Using UPET at the PET-OMat-S level, the longitudinal speed of sound and maximum zone-centre phonon frequency without LO shift were obtained for 9 crystals that contain mercury. They are listed below.

| crystal | structure | longitudinal speed of sound (km/s) | max. phonon at Γ, no LO shift (cm⁻¹) |
|---|---|---|---|
| HgP2 | P4_32_12 | 3.871 | 450.5 |
| AlHgSbS | R3m | 3.614 | 409.5 |
| Mg5Hg3Se4S4 | R3m | 3.859 | 355.1 |
| MgHgS2 | P-4m2 | 3.963 | 331.7 |
| Cd2Hg2SeS3 | P3m1 | 3.418 | 270.6 |
| Hg3SeS2 | P3m1 | 3.044 | 251.7 |
| MgTiHg6 | P-6m2 | 2.406 | 180.7 |
| HgAsSe2 | R-3m | 3.009 | 179.8 |
| Ac4CdHgGe2 | R-3m | 2.680 | 108.1 |

Crystals with a higher longitudinal speed of sound mostly have a higher maximum zone-centre phonon frequency without LO shift as well. Compare MgHgS2 with AlHgSbS: the longitudinal speed of sound is 3.963 km/s and 3.614 km/s respectively, so MgHgS2 has the higher longitudinal speed of sound, yet its maximum zone-centre phonon frequency without LO shift is lower (331.7 cm⁻¹ against 409.5 cm⁻¹). The extremes of maximum zone-centre phonon frequency without LO shift are HgP2 with 450.5 cm⁻¹ and Ac4CdHgGe2 with 108.1 cm⁻¹.